For 15 point defects in crystals that contain selenium, the distance to the site's neighbours and change in volume per atom were calculated with r2SCAN, using VASP. The results are given in the table below.

\begin{tabular}{lrrrr}
\hline
crystal & crystal structure & defect & mean distance to neighbours (Å) & change in volume (\%) \\
\hline
ZnHgSeS & Pmm2 & Cu-doped, cell of 32 atoms & 2.365 & -2.647 \\
Zn6TeSe3S2 & Pm & P-doped, cell of 24 atoms & 2.304 & -1.360 \\
ZrSeS & Imma & P-doped, cell of 24 atoms & 2.581 & -1.027 \\
Zn2SeS & P3m1 & 11.1\% P & 2.306 & -0.879 \\
Ir2Se3 & Pbcn & 6.25\% Co & 2.451 & -0.649 \\
ZnCd3Se4 & P-43m & Li-doped, cell of 32 atoms & 2.537 & 0.092 \\
Zn5Se2S3 & R3m & 16.7\% P & 2.369 & 0.169 \\
Pb8SeS7 & P2/m & 6.25\% Sb & 2.897 & 0.246 \\
Nb4GaSe8 & F-43m & 3.12\% Te & 2.729 & 0.624 \\
Cr2CdSe4 & spinel & 12.5\% Ti & 2.607 & 0.889 \\
Cd2TeSe & R3m & In-doped, cell of 28 atoms & 2.764 & 1.290 \\
CdHgTeSe & Pmm2 & 25\% Br & 3.046 & 1.868 \\
KCu4Se3 & P4/mmm & Cs-doped, cell of 32 atoms & 3.537 & 2.465 \\
Mg3SeS2 & P3m1 & Br-doped, cell of 24 atoms & 2.871 & 2.643 \\
Ga2HgSe4 & I-4 & 25\% Bi & 2.782 & 8.114 \\
\hline
\end{tabular}

The change in volume per atom and the distance to the site's neighbours mostly move in the same direction. A crystal with a larger change in volume per atom usually also has a larger distance to the site's neighbours. One exception: Zn5Se2S3 with 16.7% P has a larger change in volume per atom than P-doped ZrSeS (0.169 % against -1.027 %), while the distance to the site's neighbours of Zn5Se2S3 with 16.7% P is smaller (2.369 Å against 2.581 Å). In the comparison of In-doped Cd2TeSe with Pb8SeS7 with 6.25% Sb, the tendency is broken as well. The change in volume per atom is 1.290 % for In-doped Cd2TeSe and 0.246 % for Pb8SeS7 with 6.25% Sb, so In-doped Cd2TeSe has the larger change in volume per atom. The distance to the site's neighbours of In-doped Cd2TeSe is still smaller, with 2.764 Å against 2.897 Å. The distance to the site's neighbours ranges from 2.304 Å for P-doped Zn6TeSe3S2 to 3.537 Å for Cs-doped KCu4Se3. Splitting the table by whether the crystals contain zinc gives 5 crystals with a mean distance to the site's neighbours of 2.376 Å, and a mean of 2.826 Å for the rest.